## Films that contain calcium and their band gap, surface energy, mean nearest-neighbour distance and ionisation energy

Below, 10 films that contain calcium are listed together with their band gap, surface energy, mean nearest-neighbour distance and ionisation energy. All values were computed in VASP 6.6.1 with PBEsol.

```
crystal            crystal structure    film  band gap (eV)  surface energy (J/m²)  mean nearest-neighbour distance (Å)  ionisation energy (eV)
CaMgS2(11-20)                   R-3m   3.8 Å           2.64                  0.730                               2.4593                    5.07
CaAl2Si2(11-20)                P-3m1   8.3 Å           0.34                  0.990                               2.5671                    3.91
Ca2SnO4(010)                    Pbam   4.8 Å           2.49                  1.347                               2.1019                    4.78
CaPbTe2(11-20)                  R-3m   9.0 Å           1.41                  0.470                               3.0482                    4.72
CaLi4MgSi2(11-20)                R3m   9.0 Å           0.19                  0.761                               2.6367                    3.45
CaAgAs(11-20)               P6_3/mmc   8.8 Å           0.23                  0.939                               2.6755                    3.99
Ca2PbO4(010)                    Pbam   9.7 Å           1.70                  1.099                               2.2015                    5.25
CaCd2C3N6(010)                  C2/m  16.0 Å           2.55                  0.466                               1.5073                    5.29
CaMgO4(001)                   P2_1/c   5.2 Å           3.13                  0.697                               1.7223                    4.67
CaLiAlF6(11-20)                 P312   5.0 Å           6.23                  0.712                               1.7963                    8.36
```

No crystal in the table exceeds the ionisation energy of CaLiAlF6(11-20) (8.36 eV), and none falls below that of CaLi4MgSi2(11-20) (3.45 eV). A higher ionisation energy is, for most entries, accompanied by a larger band gap. This does not apply to every pair. Ca2PbO4(010) has a higher ionisation energy than CaMgO4(001) (5.25 eV and 4.67 eV) and nevertheless a smaller band gap (1.70 eV and 3.13 eV).